Distance to the site's neighbours and change in volume per atom across a set of point defects in crystals that contain copper

This table collects calculated values for 12 point defects in crystals that contain copper. The properties shown are distance to the site's neighbours and change in volume per atom, and every value comes from PET-OMat-S calculations in UPET 0.3.1.

| crystal | crystal structure | defect | mean distance to neighbours (Å) | change in volume (%) |
|---|---|---|---|---|
| CdCu2 | P6_3/mmc | 25% Ag | 2.9438 | −1.47 |
| ZrCu5 | F-43m | Sc-doped, cell of 24 atoms | 2.8869 | 0.01 |
| Cu5Sn2Te7 | C2 | 20% In | 2.8699 | 7.75 |
| AlCu | C2/m | In-doped, cell of 30 atoms | 2.8263 | 1.73 |
| ZrCuSiAs | P4/nmm | Sn-doped, cell of 32 atoms | 2.7331 | 1.44 |
| CrCuS2 | R3m | Sn-doped, cell of 28 atoms | 2.6665 | 3.25 |
| Cu2ZnSnS4 | I-4 | Ca-doped, cell of 32 atoms | 2.6529 | 1.22 |
| Nb2Al3Cu | P6_3/mmc | 8.33% Pd | 2.5229 | 0.31 |
| CuBS2 | I-42d | 25% Zn | 2.3307 | 1.53 |
| SrCu3Sn4O12 | Im-3 | Ag-doped, cell of 40 atoms | 2.1360 | 1.33 |
| InCuO2 | P6_3/mmc | Mg-doped, cell of 32 atoms | 1.8856 | 0.84 |
| Cu5Ag3O4 | Pm | 25% N | 1.7950 | −1.87 |

In this table, the change in volume per atom and the distance to the site's neighbours do not seem to be related in any clear way. We can split the table into two groups. The 3 crystals that contain tin have an average change in volume per atom of 3.43 %, and the other crystals average 0.64 %. The change in volume per atom spans a range from −1.87 % for Cu5Ag3O4 with 25% N up to 7.75 % for Cu5Sn2Te7 with 20% In. These are the smallest and largest values in the table.